Table of band gap and mean nearest-neighbour distance for films with (001) faces that contain oxygen

Here we compare 13 films with (001) faces that contain oxygen. We calculate their band gap and mean nearest-neighbour distance with PBEsol, using the unnamed code.

```
crystal          crystal structure                    film  band gap (eV)  mean nearest-neighbour distance (Å)
ThGeO4(001)                 I4_1/a                  11.5 Å           3.75                               1.8685
VInO3(001)                    Pnma                  10.4 Å           0.00                               1.9584
HfTiO4(001)                   C2/m                   7.2 Å           2.87                               1.9163
LaBiO4(001)                   C2/c                   8.3 Å           0.72                               2.1318
CdO(001)                 rock salt                   9.4 Å           0.00                               2.3364
WO2(001)                    rutile                   9.3 Å           0.00                               1.9497
TaAlO4(001)                   C2/m                  12.3 Å           3.90                               1.8647
Al2Ga2SiO8(001)               C2/m                  22.4 Å           1.78                               1.7815
Sr2VO4(001)                 I4/mmm                   6.3 Å           0.00                               2.1168
Sr2CrO4(001)                I4/mmm                   6.3 Å           0.00                               2.1044
Ti3Se2O4(001)                    –  7 Å, Se at the surface           0.62                               2.0346
WPbO4(001)                  I4_1/a                   6.0 Å           3.45                               1.9041
Na2LiNi3O6(001)                P-1                  12.4 Å           0.00                               1.9518
```

Crystals with a larger mean nearest-neighbour distance mostly have a smaller band gap. Compare LaBiO4(001) and WO2(001). The mean nearest-neighbour distance of LaBiO4(001) is larger, 2.1318 Å against 1.9497 Å, but its band gap is larger: 0.72 eV against 0.00 eV.